Silver-doped crystals that contain palladium: calculated density of states near the Fermi level, change in volume per atom, distance to the site's neighbours and substitution energy

The table below lists the density of states near the Fermi level, change in volume per atom, distance to the site's neighbours and substitution energy of 9 silver-doped crystals that contain palladium, calculated with r2SCAN in the unnamed plane-wave code.

| crystal | crystal structure | defect | DOS within 0.4 eV of the Fermi level (states/eV per atom) | change in volume (%) | mean distance to neighbours (Å) | substitution energy (eV) |
|---|---|---|---|---|---|---|
| NiCuPd4Sn2 | Pmmm | Ag-doped, cell of 32 atoms | 0.407 | 1.7 | 2.807 | 0.514 |
| GaNiPdAs | Pmn2_1 | Ag-doped, cell of 32 atoms | 0.339 | 0.9 | 2.725 | 1.539 |
| In3Pd2 | P-3m1 | Ag-doped, cell of 30 atoms | 0.255 | 0.8 | 2.928 | 1.251 |
| Ti2PdPt9 | P4/mmm | Ag-doped, cell of 24 atoms | 0.653 | 0.6 | 2.812 | 1.011 |
| CaPd5 | P6/mmm | Ag-doped, cell of 36 atoms | 0.759 | 0.5 | 2.710 | 0.196 |
| ThPd | Pnma | Ag-doped, cell of 32 atoms | 0.839 | 0.5 | 3.093 | 1.516 |
| V3Pd | Pm-3n | Ag-doped, cell of 32 atoms | 1.270 | 0.5 | 2.701 | 1.745 |
| MgPd2Pt5 | I4/mmm | Ag-doped, cell of 32 atoms | 0.867 | 0.4 | 2.808 | 0.182 |
| CuPd | CsCl type | Ag-doped, cell of 32 atoms | 0.706 | 0.4 | 2.611 | 0.135 |

Where density of states near the Fermi level is higher, change in volume per atom is usually smaller. Against the tendency, Ag-doped V3Pd shows a higher density of states near the Fermi level than Ag-doped CuPd (1.270 states/eV per atom vs. 0.706 states/eV per atom), while its change in volume per atom is larger (0.5 % vs. 0.4 %).

Energies are for neutral defects, with the pure elements as the source and sink of atoms.